Overview of ionisation energy, electron affinity and band gap for films that contain zinc

For 9 films that contain zinc we calculated the ionisation energy, electron affinity and band gap with PBE+D4 in CP2K, and the results are in the table below. All geometries were relaxed with PBEsol beforehand.

| crystal | crystal structure | film | ionisation energy (eV) | electron affinity (eV) | band gap (eV) |
|---|---|---|---|---|---|
| ZnO(10-10) | wurtzite | 5.6 Å | 5.88 | 4.5 | 1.368 |
| ZnS(10-10) | P6_3mc | 4.4 Å | 4.87 | 4.1 | 0.772 |
| Zn2HgSeS2(100) | Imm2 | 5.9 Å | 5.71 | 4.0 | 1.678 |
| CdZnS2(11-20) | P3m1 | 5.9 Å | 6.12 | 3.8 | 2.365 |
| Zn2SeS(11-20) | P3m1 | 5.8 Å | 6.06 | 3.5 | 2.599 |
| MgZn2Te2Se(100) | Imm2 | 6.4 Å | 5.16 | 3.4 | 1.727 |
| Zn3SeS2(100) | Imm2 | 3.9 Å | 5.98 | 3.2 | 2.768 |
| ZnCdTe2(110) | I-42d | 8.9 Å | 4.89 | 3.2 | 1.716 |
| ZnTe(10-10) | wurtzite | 3.7 Å | 5.29 | 3.0 | 2.256 |

In terms of ionisation energy, ZnS(10-10) sits at the low end with 4.87 eV and CdZnS2(11-20) at the high end with 6.12 eV. There is a rough trend that the band gap is larger where the ionisation energy is higher. ZnO(10-10) and MgZn2Te2Se(100) go the other way. Although the ionisation energy of ZnO(10-10) (5.88 eV) is higher than that of MgZn2Te2Se(100) (5.16 eV), the band gap of ZnO(10-10) (1.368 eV) is smaller than that of MgZn2Te2Se(100) (1.727 eV). Looking at the 3 crystals that contain tellurium, their ionisation energy averages 5.11 eV. The other crystals average 5.77 eV.